Calculated mean nearest-neighbour distance and band gap of crystals that contain arsenic

We start from a table of 8 crystals that contain arsenic. For each one it gives the mean nearest-neighbour distance and band gap, as calculated with revTPSS in VASP 6.6.1. It is worth remembering that calculations like these do not show which of the crystals can be made. Some exist only on paper.

| crystal | structure | mean nearest-neighbour distance (Å) | band gap (eV) |
|---|---|---|---|
| PbAs2O6 | P-31m | 1.94 | 2.3 |
| AlBAs2 | P-4m2 | 2.22 | 0.7 |
| Ga3InAsP3 | Cm | 2.39 | 1.0 |
| Al3InSbAsP2 | Pm | 2.44 | 0.8 |
| WAs | I4_1md | 2.55 | 0.0 |
| SrPd2As2 | I4/mmm | 2.70 | 0.0 |
| Ca2Ag2SbAs | Pmm2 | 2.78 | 0.0 |
| InAs | rock salt | 2.83 | 0.0 |

On the whole, the band gap decreases as the mean nearest-neighbour distance increases. Not every pair follows this. Although Ga3InAsP3 has a larger mean nearest-neighbour distance than AlBAs2 (2.39 Å against 2.22 Å), its band gap is larger (1.0 eV against 0.7 eV).